### Crystals that contain silicon: transverse speed of sound, elastic constant C33 and longitudinal speed of sound

The following table gives calculated values of transverse speed of sound, elastic constant C33 and longitudinal speed of sound for 14 crystals that contain silicon. All values were obtained with rigid-ion Morse in LAMMPS.

```
crystal        structure  transverse speed of sound (km/s)  C33 (GPa)  longitudinal speed of sound (km/s)
Li2ZrSiO5         P4/nmm                             5.140      336.8                               9.161
MgSiO3               R3c                             4.990      323.8                               9.422
SiGeO4             I-4m2                             4.737      272.1                               9.107
SnSiO4           P-42_1m                             4.591      535.2                               8.441
TiSiO4               I-4                             4.216      132.8                               8.934
SiSn3O8              R-3                             4.027      468.0                               7.594
Zn4SiGeSn2O12         R3                             3.944      372.4                               7.310
SiO2              P3_221                             3.941      106.4                               5.934
ZrSiGeSnO8         I-4m2                             3.665      379.8                               7.731
Mg3ZnSi2O8         P-3m1                             3.620      332.2                               7.001
CaLi2SiO4         P3_121                             3.594      189.7                               7.265
Sr2SiO4           I4/mmm                             3.267      210.8                               6.345
Zn4SiGeO8            I-4                             2.884      196.3                               6.218
SnSiO4             I-4m2                             2.726      269.8                               7.010
```

- A higher longitudinal speed of sound is, for the most part, accompanied by a higher transverse speed of sound.
- SnSiO4 (I-4m2) departs from this tendency. Its longitudinal speed of sound is higher than that of SiO2 (7.010 km/s against 5.934 km/s), yet its transverse speed of sound is lower (2.726 km/s against 3.941 km/s).
- A similar exception is presented by ZrSiGeSnO8 and Zn4SiGeSn2O12. Of the two, ZrSiGeSnO8 has the higher longitudinal speed of sound (7.731 km/s and 7.310 km/s, respectively), while its transverse speed of sound of 3.665 km/s is nonetheless lower than the value of 3.944 km/s obtained for Zn4SiGeSn2O12.